## Table of Fermi velocity and density of states near the Fermi level for crystals of two elements

The table below lists the Fermi velocity and density of states near the Fermi level of 12 crystals of two elements, calculated with LDA in FLEUR. The crystal structures had been relaxed with PBEsol beforehand.

| crystal | structure | mean Fermi velocity (×10⁵ m/s) | DOS within 0.2 eV of the Fermi level (states/eV per atom) |
|---|---|---|---|
| LiZn2 | P6/mmm | 10.3 | 0.26 |
| PtSn2 | fluorite | 8.8 | 0.35 |
| LuH2 | fluorite | 7.1 | 0.20 |
| HfGa2 | P6/mmm | 5.9 | 0.38 |
| NiW3 | Cu3Au type | 5.5 | 0.77 |
| ZnSe | rock salt | 5.3 | 0.35 |
| Hf2Au | I4/mmm | 4.9 | 0.37 |
| ZrGe | rock salt | 4.7 | 0.25 |
| FePd3 | Pmmm | 3.5 | 0.86 |
| CoGe | CsCl type | 2.9 | 1.01 |
| VN | NiAs type | 2.8 | 0.39 |
| LiMn | CsCl type | 2.3 | 1.05 |

Crystals with a higher density of states near the Fermi level tend to have a lower Fermi velocity, although the relation is not strict. A counterexample is provided by HfGa2 and ZrGe. The former has the higher density of states near the Fermi level, 0.38 states/eV per atom as opposed to 0.25 states/eV per atom, but the higher Fermi velocity, 5.9 ×10⁵ m/s as opposed to 4.7 ×10⁵ m/s. The Fermi velocity ranges from 2.3 ×10⁵ m/s for LiMn to 10.3 ×10⁵ m/s for LiZn2.